## Bulk modulus, density and mean nearest-neighbour distance of selected crystals of four elements

Here are bulk modulus, density and mean nearest-neighbour distance of 8 crystals of four elements. Every number comes from a PET-OMat-S calculation in UPET.

```
crystal,structure,bulk modulus (GPa),density (g/cm³),mean nearest-neighbour distance (Å)
Fe2NiPtB4,Pm,246.93,9.762,1.987
CsYSn2O6,P4/mmm,137.35,6.561,2.217
HfTa4NbC6,Cmmm,293.05,12.902,2.242
CoNi2PtSi2,P3m1,210.99,10.032,2.379
AlInFe2Cu2,P-6m2,110.88,7.553,2.448
Zr2PtWSi4,Pm,151.89,8.443,2.533
Na3LiBr2Cl2,Cmm2,16.48,2.090,2.577
K3BaSe2I,P4/mmm,18.72,2.888,3.379
```

Crystals with a higher bulk modulus tend to have a higher density as well, though not without exceptions. Fe2NiPtB4 and CoNi2PtSi2 do not fit the tendency. The bulk modulus of Fe2NiPtB4 is higher (246.93 GPa against 210.99 GPa), while its density is lower (9.762 g/cm³ against 10.032 g/cm³). The highest bulk modulus in the table belongs to HfTa4NbC6 (293.05 GPa), the lowest to Na3LiBr2Cl2 (16.48 GPa). Mean bulk modulus: 203.27 GPa for the 3 crystals that contain platinum, 115.30 GPa for the remaining ones. Keep in mind that a calculation like this says nothing about whether each crystal can actually be made, and some are purely hypothetical.